We computed the volume per atom, formation energy and net spin moment per atom outside the frozen 4f shells of 8 crystals of space group I4/mcm with PBE in VASP 6.6.1. The values are listed below. The mean atomic mass in the table is not a result of the calculations. It follows directly from the chemical formula.

```
crystal,volume per atom (Å³),formation energy (eV/atom),"net moment per atom, without frozen 4f (μB)",mean atomic mass (u)
BaNd2FeS5,23.29,-1.976,0.444,71
BaSm2FeS5,22.78,-1.972,0.444,73
NdCo9Si4,12.25,-0.479,0.354,56
Er5Ni2Bi,24.32,-0.472,0.000,145
Er5Fe2Pb,24.82,-0.182,0.001,144
Er5Ni2Sb,23.61,-0.554,0.000,134
PrFe9As4,13.98,-0.194,1.365,67
SmMn4Cu5Si4,13.60,-0.249,0.582,57
```

The mean net spin moment per atom outside the frozen 4f shells is 0.000 μB for the 3 crystals that contain erbium and 0.638 μB for all other entries. Looking down the table, one sees that the mean atomic mass mostly runs opposite to the net spin moment per atom outside the frozen 4f shells: crystals with a larger net spin moment per atom outside the frozen 4f shells usually have a lower mean atomic mass. PrFe9As4 is an exception to this trend: its net spin moment per atom outside the frozen 4f shells is larger than that of NdCo9Si4 (1.365 μB against 0.354 μB), yet its mean atomic mass is higher (67 u against 56 u).